**Films that contain sulfur: electron affinity, mean nearest-neighbour distance, ionisation energy and band gap**

We calculated the electron affinity, mean nearest-neighbour distance, ionisation energy and band gap of 10 films that contain sulfur with PBEsol in GPAW, and the results are listed below.

```json
[
  {"crystal": "LiCuS2(100)", "crystal structure": "Pnnm", "film": "8.8 Å", "electron affinity (eV)": 5.163, "mean nearest-neighbour distance (Å)": 2.286, "ionisation energy (eV)": 5.794, "band gap (eV)": 0.631},
  {"crystal": "Ag2GeS3(010)", "crystal structure": "Cmc2_1", "film": "10.4 Å", "electron affinity (eV)": 4.668, "mean nearest-neighbour distance (Å)": 2.290, "ionisation energy (eV)": 5.574, "band gap (eV)": 0.906},
  {"crystal": "GaCuSeS(11-20)", "crystal structure": "P3m1", "film": "5.8 Å", "electron affinity (eV)": 4.553, "mean nearest-neighbour distance (Å)": 2.311, "ionisation energy (eV)": 5.247, "band gap (eV)": 0.695},
  {"crystal": "GaInSeS(100)", "crystal structure": "Pmn2_1", "film": "3.9 Å", "electron affinity (eV)": 4.505, "mean nearest-neighbour distance (Å)": 2.467, "ionisation energy (eV)": 5.605, "band gap (eV)": 1.100},
  {"crystal": "LiAlS2(11-20)", "crystal structure": "R3m", "film": "5.6 Å", "electron affinity (eV)": 4.182, "mean nearest-neighbour distance (Å)": 2.229, "ionisation energy (eV)": 6.167, "band gap (eV)": 1.985},
  {"crystal": "InBiS3(010)", "crystal structure": "P2_1/m", "film": "7.7 Å", "electron affinity (eV)": 3.912, "mean nearest-neighbour distance (Å)": 2.500, "ionisation energy (eV)": 5.656, "band gap (eV)": 1.744},
  {"crystal": "AgBiS2(11-20)", "crystal structure": "R-3m", "film": "8.3 Å", "electron affinity (eV)": 3.519, "mean nearest-neighbour distance (Å)": 2.391, "ionisation energy (eV)": 5.211, "band gap (eV)": 1.692},
  {"crystal": "PbS(001)", "crystal structure": "rock salt", "film": "5.9 Å", "electron affinity (eV)": 2.909, "mean nearest-neighbour distance (Å)": 2.656, "ionisation energy (eV)": 4.432, "band gap (eV)": 1.524},
  {"crystal": "LaAgSO(100)", "crystal structure": "P4/nmm", "film": "8.1 Å", "electron affinity (eV)": 2.840, "mean nearest-neighbour distance (Å)": 2.379, "ionisation energy (eV)": 4.048, "band gap (eV)": 1.208},
  {"crystal": "BaSeS(010)", "crystal structure": "Cc", "film": "7.2 Å", "electron affinity (eV)": 2.647, "mean nearest-neighbour distance (Å)": 2.557, "ionisation energy (eV)": 3.729, "band gap (eV)": 1.081}
]
```

As a rule of thumb, the ionisation energy tends to be higher where the electron affinity is larger. There are exceptions. Ag2GeS3(010) goes against this: its electron affinity is larger than that of LiAlS2(11-20) (4.668 eV against 4.182 eV), yet its ionisation energy is lower (5.574 eV against 6.167 eV). No crystal here goes above the electron affinity of LiCuS2(100), which is 5.163 eV, or below that of BaSeS(010), which is 2.647 eV.